This table covers 10 crystals of space group Cm. Its columns hold the formation energy and band gap, which we obtain from LDA calculations in VASP. Unlike the other columns, the mean atomic mass is not a calculated result but follows from the formula.

```
crystal      formation energy (eV/atom)  band gap (eV)  mean atomic mass (u)
ZnCd2Hg3Te6                       −0.24           0.00                138.13
Ni3Sn2Sb2                         −0.27           0.00                 93.86
Sc5SbTe5Se4                       −1.21           0.22                 86.69
SiGe9Sn2                           0.03           0.00                 76.60
Al2Ga3As4P                        −0.39           1.27                 59.38
GaInCd3SnO8                       −1.70           0.39                 54.89
Al3In5P4N4                        −0.33           0.00                 52.19
Al3B5As8                           0.06           0.00                 45.90
Al4CoNi3Si4                       −0.55           0.00                 37.94
YAlGaN3                           −1.43           2.19                 37.94
```

The formation energy is highest for Al3B5As8 and lowest for GaInCd3SnO8: 0.06 eV/atom against −1.70 eV/atom. The band gap and the formation energy mostly move in opposite directions in this table. The tendency fails for Al2Ga3As4P against Sc5SbTe5Se4: the band gap of Al2Ga3As4P is larger (1.27 eV versus 0.22 eV), and still its formation energy is higher (−0.39 eV/atom versus −1.21 eV/atom). If we take the 3 crystals that contain gallium, their formation energy averages −1.17 eV/atom. The rest average −0.36 eV/atom.